## Computed values of formation energy, lattice parameter a and density for crystals of space group Pmm2 that contain molybdenum

For 13 crystals of space group Pmm2 that contain molybdenum, the formation energy, lattice parameter a and density were calculated with LDA, using SIESTA 5.4.2, and are given below. No calculation was needed for the mean atomic mass, which followed from the formula.

| crystal | formation energy (eV/atom) | a (Å) | mean atomic mass (u) | density (g/cm³) |
|---|---|---|---|---|
| Nb3Co3Ru5Mo | -0.1190 | 3.70 | 88 | 10.898 |
| Ni6MoSn | -0.1275 | 4.15 | 71 | 10.119 |
| WMoSn2S8 | -0.5727 | 3.32 | 64 | 5.599 |
| ReMo3Se8 | -0.5788 | 3.24 | 92 | 7.901 |
| NbW2MoSe8 | -0.6571 | 3.31 | 99 | 8.258 |
| WMo3Se8 | -0.6914 | 3.27 | 92 | 7.817 |
| Ta2WMoSe8 | -0.7203 | 3.34 | 106 | 8.679 |
| TiMo3Se8 | -0.7857 | 3.30 | 81 | 6.833 |
| WMoN2 | -0.8637 | 2.83 | 77 | 12.924 |
| VReMo2S8 | -1.0541 | 3.12 | 57 | 5.857 |
| V2WMoS8 | -1.1222 | 3.12 | 53 | 5.398 |
| VW2MoS8 | -1.1491 | 3.13 | 64 | 6.422 |
| Ti3V2MoN6 | -1.8677 | 2.92 | 35 | 6.548 |

No crystal in the table had a lattice parameter a above that of Ni6MoSn, which was 4.15 Å, or below that of WMoN2, which was 2.83 Å. Where the formation energy was higher, the lattice parameter a was usually larger too.

One counterexample was ReMo3Se8, whose formation energy of -0.5788 eV/atom was higher than that of Ta2WMoSe8, at -0.7203 eV/atom. Its lattice parameter a, 3.24 Å, was nevertheless smaller than the 3.34 Å found for Ta2WMoSe8. Averaged over the 4 crystals that contain vanadium, the lattice parameter a was 3.07 Å. For the rest it was 3.38 Å.